Here you find 9 films that contain arsenic, each with its surface energy and mean nearest-neighbour distance. These numbers come from PET-MAD-S 1.6+D3(BJ) calculations run in UPET.

```
crystal,crystal structure,film,surface energy (J/m²),mean nearest-neighbour distance (Å)
Al2Ga2InAs5(010),Cm,4.1 Å,0.71,2.4207
Al5As3P2(100),I-4m2,7.9 Å,1.04,2.3781
GaInAsP(11-20),P3m1,8.1 Å,0.63,2.4204
Ga3In2SbAs4(100),I-4m2,4.2 Å,0.59,2.4821
ZnSnAsP(010),Cc,8.1 Å,0.88,2.4089
Ga3As2P(100),Pmn2_1,7.9 Å,0.88,2.3786
In3As2P(100),I-4m2,4.3 Å,0.63,2.5448
AlInSbAs(11-20),P3m1,17.3 Å,0.65,2.5355
Al4SbAs3(11-20),R3m,10.4 Å,0.87,2.4585
```

Al5As3P2(100) has the highest surface energy of all entries (1.04 J/m²), while Ga3In2SbAs4(100) has the lowest (0.59 J/m²). Crystals with a higher surface energy mostly have a smaller mean nearest-neighbour distance. Al4SbAs3(11-20) and GaInAsP(11-20) go against this tendency. With a surface energy of 0.87 J/m², Al4SbAs3(11-20) is above GaInAsP(11-20) (0.63 J/m²), while the mean nearest-neighbour distance of Al4SbAs3(11-20), 2.4585 Å, is larger than that of GaInAsP(11-20), 2.4204 Å.